The following minimum direct gaps of 10 crystals of four elements were calculated with VASP 6.6.1 at the G0W0@PBE level. All crystal structures are those relaxed with PBEsol before the present runs. The mean atomic mass needs no calculation of the crystal and is derived from the formula alone.

\begin{tabular}{lrr}
\hline
crystal & mean atomic mass (u) & minimum direct gap (eV) \\
\hline
LiCSN (P6\_3mc) & 16.3 & 7.14 \\
ScAlGaN3 (I4mm) & 30.6 & 1.96 \\
YScAlN3 (Imm2) & 33.8 & 2.01 \\
HfSiCO6 (P1) & 35.0 & 7.32 \\
AlGaPN (Cm) & 35.4 & 0.95 \\
AlGaCu2O4 (P2/m) & 36.0 & 2.66 \\
ScAlIn2N4 (Pm) & 44.7 & 1.70 \\
Al2In2AsP3 (Pm) & 56.4 & 1.68 \\
AlGaInAs3 (Cm) & 72.7 & 1.30 \\
AlGa2Sb2As (P3m1) & 80.8 & 0.84 \\
\hline
\end{tabular}

The minimum direct gaps span 0.84 eV (AlGa2Sb2As) to 7.32 eV (HfSiCO6). The mean atomic mass tends to run against the minimum direct gap: a larger minimum direct gap usually comes with a lower mean atomic mass. The tendency does not hold for HfSiCO6 and ScAlGaN3. With a larger minimum direct gap (7.32 eV against 1.96 eV), HfSiCO6 still has a higher mean atomic mass (35.0 u against 30.6 u). Averaged over the 5 crystals that contain gallium, the minimum direct gap is 1.54 eV, compared with 3.97 eV for the rest.